## Maximum shift of a host atom, outward shift of the neighbours and defect formation energy of point defects in crystals that contain arsenic

Here are 15 point defects in crystals that contain arsenic. We calculated their maximum shift of a host atom, outward shift of the neighbours and defect formation energy with PBEsol, using VASP.

\begin{tabular}{lrrrrr}
\hline
crystal & crystal structure & defect & max. shift of a host atom (Å) & mean outward shift of neighbours (Å) & defect formation energy (eV) \\
\hline
Al5GaAs6 & Pmm2 & As vacancy (site 1 of 4), cell of 23 atoms & 0.41 & -0.27 & 3.790 \\
Al3In3As2P4 & Cm & P vacancy (site 3 of 4), cell of 35 atoms & 0.43 & -0.23 & 2.614 \\
GaAlAs2 & Cm & As vacancy (site 1 of 8), cell of 31 atoms & 0.55 & -0.18 & 3.168 \\
AlGa4Sb3As2 & R3m & Ga vacancy (site 1 of 4), cell of 29 atoms & 0.59 & -0.23 & 2.680 \\
Al5As3P2 & Imm2 & Al-on-As antisite (site 2 of 2), cell of 30 atoms & 0.16 & 0.10 & 3.873 \\
Ti2AlPt2As & Pmn2\_1 & Al-on-Ti antisite (next to 2 Al, 3 As, 6 Pt and 4 Ti), cell of 24 atoms & 0.18 & 0.01 & 1.952 \\
Ga6Sb5As & Pm & Ga vacancy (site 2 of 6), cell of 23 atoms & 0.40 & -0.28 & 2.016 \\
Ga4Sb2AsP & P3m1 & As-on-Sb antisite (site 2 of 2), cell of 32 atoms & 0.19 & -0.12 & -0.460 \\
AlInAs2 & Pmn2\_1 & Al vacancy, cell of 31 atoms & 0.44 & -0.24 & 3.849 \\
In3SbAs2 & P3m1 & As vacancy (site 2 of 4), cell of 35 atoms & 0.61 & -0.33 & 2.406 \\
Mg3As2 & P4\_2/nmc & Mg vacancy (site 3 of 3), cell of 39 atoms & 0.23 & 0.02 & 3.305 \\
MgSiAs2 & I-42d & Si-on-As antisite, cell of 32 atoms & 0.13 & 0.00 & 1.725 \\
BaAgAs & P6\_3/mmc & Ba vacancy, cell of 23 atoms & 0.10 & -0.02 & 4.123 \\
Ga2SbAs & P-4m2 & As-on-Ga antisite, cell of 32 atoms & 0.22 & 0.11 & 1.487 \\
Al3In3Sb4As2 & P3m1 & Al vacancy (site 2 of 3), cell of 47 atoms & 0.61 & -0.31 & 2.480 \\
\hline
\end{tabular}

Now compare the maximum shift of a host atom with the outward shift of the neighbours. A larger maximum shift of a host atom mostly comes with a smaller outward shift of the neighbours. But look at the As-on-Ga antisite in Ga2SbAs and the Ba vacancy in BaAgAs. The As-on-Ga antisite in Ga2SbAs has the larger maximum shift of a host atom, 0.22 Å against 0.10 Å. Yet its outward shift of the neighbours is larger: 0.11 Å against -0.02 Å. Which crystal has the largest outward shift of the neighbours? That's the As-on-Ga antisite in Ga2SbAs, at 0.11 Å. The smallest belongs to the As vacancy in In3SbAs2, at -0.33 Å. Mean outward shift of the neighbours: -0.28 Å for the 4 crystals that contain indium, -0.08 Å for the others.

These are neutral defects. Any atom added or removed comes from or goes to the pure element.